Here are the ionisation energy and band gap of 6 films that contain silicon, as obtained from LDA calculations with ABINIT 10.8.3.

```
crystal       crystal structure                              film  ionisation energy (eV)  band gap (eV)
Si2GeN4(010)             P2_1/m                             4.4 Å                   6.164           0.66
Si3Br(111)                    –  9 Å, H-capped, Br at the surface                   5.491           0.73
Si3F(111)                     –   9 Å, H-capped, F at the surface                   6.645           0.74
Si3Cl(111)                    –  9 Å, H-capped, Cl at the surface                   5.854           0.79
Si3H(111)                     –   9 Å, H-capped, H at the surface                   4.990           1.00
SiC(10-10)               P6_3mc                  10.7 Å, H-capped                   5.146           2.52
```

The band gap ranges from 0.66 eV for Si2GeN4(010) up to 2.52 eV for SiC(10-10). There is a tendency for the ionisation energy to be lower where the band gap is larger. Si3F(111) and Si2GeN4(010) go against this: the band gap of Si3F(111) is larger (0.74 eV against 0.66 eV), yet its ionisation energy is higher (6.645 eV against 6.164 eV). Compare Si3Br(111) and Si3F(111): almost equal in band gap (0.73 eV vs. 0.74 eV), yet the ionisation energy differs clearly (5.491 eV vs. 6.645 eV).